### Table: surface energy and mean nearest-neighbour distance for films that contain germanium

All values below come from PET-OMat-S calculations in UPET and give the surface energy and mean nearest-neighbour distance of 19 films that contain germanium.

| crystal | crystal structure | film | surface energy (J/m²) | mean nearest-neighbour distance (Å) |
|---|---|---|---|---|
| VMo4Si2Ge(101) | I4/mcm | 4.3 Å | 2.0 | 2.4928 |
| GeN2(110) | Pa-3 | 5.0 Å | 1.9 | 1.5595 |
| Ni4SiGe(100) | Pmn2_1 | 7.5 Å | 1.7 | 2.3581 |
| YMn2GeC(100) | Cmcm | 3.7 Å | 1.7 | 2.0747 |
| Ni2Ge(10-10) | P6_3/mmc | 7.0 Å | 1.6 | 2.3712 |
| VMoGe4(010) | P2_1/m | 6.9 Å | 1.5 | 2.5689 |
| NiPtGe2(010) | Pmc2_1 | 11.9 Å | 1.4 | 2.4198 |
| Mn2SiGe(100) | P2_1 | 9.1 Å | 1.4 | 2.3999 |
| TiTaSi2Ge2(100) | C2 | 4.3 Å | 1.4 | 2.5712 |
| MgGeN2(10-10) | R-3m | 5.1 Å | 1.4 | 1.8556 |
| CoCuSiGe(010) | Pmc2_1 | 17.2 Å | 1.3 | 2.3357 |
| RuGe(110) | CsCl type | 17.2 Å | 1.2 | 2.5826 |
| Si4GeC(010) | Imm2 | 7.2 Å | 1.1 | 2.1377 |
| MnAlGe(001) | P4/nmm | 11.7 Å | 1.1 | 2.5822 |
| Si2GeC(010) | Cm | 8.5 Å | 1.0 | 2.0042 |
| ZrGe(001) | rock salt | 16.2 Å | 0.9 | 2.7070 |
| SiGePbC(11-20) | R3m | 7.7 Å | 0.8 | 2.0542 |
| Ge3C(11-20) | P3m1 | 9.0 Å | 0.4 | 2.1040 |
| Si2GeSn(010) | Cm | 5.1 Å | 0.3 | 2.5697 |

At the top in mean nearest-neighbour distance stands ZrGe(001) with 2.7070 Å, at the bottom GeN2(110) with 1.5595 Å. Knowing the surface energy of a crystal here says little about its mean nearest-neighbour distance.